The table below lists density of states near the Fermi level and substitution energy for 10 point defects in crystals that contain tungsten, all calculated at the PBEsol level with CP2K.

```
crystal,crystal structure,defect,DOS within 0.4 eV of the Fermi level (states/eV per atom),substitution energy (eV)
ReW2O9,Cmmm,"P-doped, cell of 24 atoms",0.08,4.65
WB4,Immm,"C-doped, +1.5% biaxial strain in the (001) plane, cell of 40 atoms",0.12,2.01
WSiGe,P4/mmm,"Sn-doped, cell of 24 atoms",0.21,1.51
TiW2CN2,P-6m2,"Bi-doped, cell of 24 atoms",0.32,8.56
Ti3W3C5,Cm,"V-doped, cell of 33 atoms",0.37,1.16
Ti3Al8W,Amm2,"Mn-doped, cell of 36 atoms",0.52,1.24
HfWO4,P4/mmm,"Y-doped, cell of 24 atoms",0.54,-0.66
Cr2WP3,P-6m2,"Nb-doped, cell of 24 atoms",0.55,-0.50
W2B,I4/mcm,"Ga-doped, cell of 24 atoms",0.55,2.52
WN,wurtzite,"O-doped, cell of 36 atoms",0.63,-1.59
```

Looking across the table, substitution energy tends to fall as density of states near the Fermi level rises, although the trend is not strict. Against this trend, Ga-doped W2B has a higher density of states near the Fermi level than V-doped Ti3W3C5 (0.55 states/eV per atom and 0.37 states/eV per atom), but its substitution energy of 2.52 eV is higher than the 1.16 eV of V-doped Ti3W3C5. In the comparison of Bi-doped TiW2CN2 with C-doped WB4, we found a further exception. Here Bi-doped TiW2CN2 has the higher density of states near the Fermi level (0.32 states/eV per atom versus 0.12 states/eV per atom for C-doped WB4), and still its substitution energy is higher (8.56 eV versus 2.01 eV). Defect energies are given for neutral defects, with atoms exchanged with the pure elements.